### The maximum atomic spin moment, band gap on the k-point mesh, volume per atom and formation energy of crystals of space group Ima2 that contain oxygen

The entries of the following table give the maximum atomic spin moment, band gap on the k-point mesh, volume per atom and formation energy of 8 crystals of space group Ima2 that contain oxygen, as computed with PBE+U in VASP. A gap below 0.1 eV counts as zero.

| crystal | max. spin moment of an atom (μB) | gap on the k-point mesh (eV) | volume per atom (Å³) | formation energy (eV/atom) |
|---|---|---|---|---|
| Sr2NiBiO5 | 1.8 | 0.0 | 16.13 | −2.14 |
| Fe2Pb2O7 | 4.2 | 0.0 | 12.81 | −1.35 |
| Cd2FeNiO5 | 4.2 | 0.0 | 12.37 | −1.27 |
| Cr2Cd2O5 | 3.0 | 0.4 | 12.66 | −1.73 |
| Ta2MnCdO7 | 4.7 | 1.9 | 13.03 | −2.77 |
| Ta2CdFeO7 | 3.8 | 2.0 | 13.01 | −2.65 |
| Ta2CdCoO7 | 2.8 | 2.1 | 12.95 | −2.59 |
| Sr2LuFeO5 | 4.2 | 2.6 | 15.47 | −3.03 |

The volume per atom ranges from 12.37 Å³ for Cd2FeNiO5 to 16.13 Å³ for Sr2NiBiO5. On the whole, the volume per atom runs against the formation energy, with crystals of higher formation energy mostly showing a smaller volume per atom. Comparing Sr2NiBiO5 with Ta2MnCdO7 shows a departure from the tendency: Sr2NiBiO5 has the higher formation energy (−2.14 eV/atom versus −2.77 eV/atom) but the larger volume per atom (16.13 Å³ versus 13.03 Å³). Separating the table into the 5 crystals that contain cadmium and the rest gives mean values of the volume per atom of 12.80 Å³ and 14.80 Å³ respectively.